Crystals of space group Pm: mean nearest-neighbour distance, longitudinal speed of sound, density and Poisson's ratio

Below are the mean nearest-neighbour distance, longitudinal speed of sound, density and Poisson's ratio for 8 crystals of space group Pm. All values were calculated with PET-OMAD-S using UPET 0.3.1.

```
crystal      mean nearest-neighbour distance (Å)  longitudinal speed of sound (km/s)  density (g/cm³)  Poisson's ratio
MgZnCd8Se10                                2.587                                3.64             5.40            0.366
Hf2Si3GeN8                                 1.797                                6.72             5.92            0.362
PtIrSiGe                                   2.427                                4.59            13.44            0.325
HfSi3Ge2N8                                 1.778                                6.99             5.16            0.319
HfTiSi4N8                                  1.767                                7.68             4.53            0.314
Nb2SbAsO10                                 1.886                                5.65             4.88            0.284
Al2GaInN4                                  1.924                                7.56             5.16            0.277
Si7SnC8                                    1.895                               10.20             3.89            0.197
```

- On the whole, the Poisson's ratio is lower where the longitudinal speed of sound is higher.
- Compare HfSi3Ge2N8 with Nb2SbAsO10. The longitudinal speed of sound of HfSi3Ge2N8 is higher (6.99 km/s against 5.65 km/s), while its Poisson's ratio is higher (0.319 against 0.284).
- Of all the crystals listed, Si7SnC8 has the highest longitudinal speed of sound (10.20 km/s) and MgZnCd8Se10 the lowest (3.64 km/s).